The following table gives calculated values for 16 crystals of three elements: the density and volume per atom, obtained with PBE+D3(BJ) in VASP 6.6.1. Note on the mass column: these values follow from the formulas and are not calculated results.

```
crystal,structure,density (g/cm³),volume per atom (Å³),mean atomic mass (u)
KNaF2,R-3m,2.7,15.55,25.02
Sc2Br3F3,R3,3.5,23.05,48.33
As4P3Cl3,Pc,3.5,23.80,49.90
CuSn2O3,Cmm2,5.8,16.64,58.16
Zn2Au2O5,P-3m1,9.5,11.72,67.19
AlB2Sb3,P-3m1,5.6,20.46,68.98
Ti2TeSe3,P-3m1,5.9,21.54,76.71
Fe4Te3S,I4mm,6.9,19.29,79.78
InTlS3,R3m,6.1,22.47,83.08
NbMoSe4,P-6m2,6.9,20.39,84.12
TaBiS4,P2/m,6.4,22.58,86.36
Ta3VSe8,P3m1,8.3,20.50,102.13
W2TeSe3,Pmn2_1,9.6,21.05,122.03
Bi2SbSe3,P3m1,7.6,28.34,129.44
NbBiTe4,Pmn2_1,7.4,30.22,135.38
Bi2TeI,R-3m,7.6,36.60,168.12
```

As a tendency, a higher mean atomic mass goes with a higher density. A few crystals may depart from it. Compare TaBiS4 with Zn2Au2O5: the mean atomic mass is higher for TaBiS4 (86.36 u) than for Zn2Au2O5 (67.19 u), while the density of TaBiS4 (6.4 g/cm³) is lower than that of Zn2Au2O5 (9.5 g/cm³). This is an exception to the tendency. For TaBiS4 the lower density follows from the space its atoms occupy. Each atom has 22.58 Å³, while in Zn2Au2O5 each has 11.72 Å³, and this outweighs the heavier atoms of TaBiS4. The tendency is broken once more by NbBiTe4 and Ta3VSe8. For NbBiTe4 we find a mean atomic mass of 135.38 u, and for Ta3VSe8 one of 102.13 u, so NbBiTe4 has the higher mean atomic mass. Its density, however, is 7.4 g/cm³ and therefore lower than the 8.3 g/cm³ found for Ta3VSe8. The heavier atoms of NbBiTe4 do not make it denser than Ta3VSe8, because they take up more room: 30.22 Å³ per atom compared with 20.50 Å³. The density ranges from 2.7 g/cm³ for KNaF2 to 9.6 g/cm³ for W2TeSe3.